The table below lists the densities of states near the Fermi level of 20 crystals of space group I4/mmm, calculated with HSE06 in the unnamed plane-wave code. All crystal structures had first been relaxed with r2SCAN, and the calculations were then carried out on those structures. The mean atomic mass listed in the table follows from the formula of each crystal and does not depend on the calculations.

| crystal | DOS within 0.2 eV of the Fermi level (states/eV per atom) | mean atomic mass (u) |
|---|---|---|
| ZrV3N4 | 0.608 | 37.5 |
| GaNi7P2 | 0.276 | 54.3 |
| TiVGe | 0.428 | 57.1 |
| V8Au | 0.702 | 67.2 |
| ZrTiGe | 0.515 | 70.6 |
| Al3Ru4Mo | 0.235 | 72.6 |
| BaNi2As2 | 0.549 | 80.9 |
| Nb8In | 0.810 | 95.3 |
| Pd2Mo | 0.527 | 102.9 |
| Nb8Au | 0.706 | 104.5 |
| Pd3Sn | 0.266 | 109.5 |
| AlCu3Pt4 | 0.297 | 124.7 |
| CuAuSn | 0.251 | 126.4 |
| Ti2Ta3 | 1.462 | 127.7 |
| La4InTe3 | 0.313 | 131.7 |
| Ta3Cu2 | 0.432 | 134.0 |
| MgPd2Pt5 | 0.683 | 151.6 |
| Ta3W2 | 0.748 | 182.1 |
| Ta8Pt | 0.552 | 182.5 |
| Ta8Au | 0.582 | 182.7 |

For these crystals, knowing the mean atomic mass tells us little about the density of states near the Fermi level, since the two are not clearly related here.